Computed distance to the site's neighbours and change in volume per atom for point defects in crystals that contain oxygen

We calculated the distance to the site's neighbours and change in volume per atom of 7 point defects in crystals that contain oxygen with PBEsol in VASP. The table collects the results.

| crystal | crystal structure | defect | mean distance to neighbours (Å) | change in volume (%) |
|---|---|---|---|---|
| MgZn3O4 | P3m1 | 16.7% In | 2.191 | 4.53 |
| RbOs2O6 | Fd-3m | Bi-doped, cell of 36 atoms | 2.212 | 3.15 |
| Mg4ZnO5 | R-3m | Au-doped, cell of 40 atoms | 2.293 | 2.47 |
| MgZn2O3 | Imm2 | 10% Mn | 2.020 | 0.51 |
| TaNbO5 | Pmm2 | 2.5% N | 1.991 | 0.26 |
| NbCuO3 | R-3c | Mo-doped, cell of 40 atoms | 1.963 | -0.51 |
| Ag2O | Cmme | 25% N, +1.6% biaxial strain in the (110) plane | 1.993 | -2.25 |

Where the change in volume per atom is larger, the distance to the site's neighbours is mostly larger as well. One exception is MgZn3O4 with 16.7% In, whose change in volume per atom (4.53 %) is larger than that of Au-doped Mg4ZnO5 (2.47 %) while its distance to the site's neighbours (2.191 Å) is smaller than that of Au-doped Mg4ZnO5 (2.293 Å). Au-doped Mg4ZnO5 has the largest distance to the site's neighbours in the table (2.293 Å), and Mo-doped NbCuO3 has the smallest distance to the site's neighbours (1.963 Å).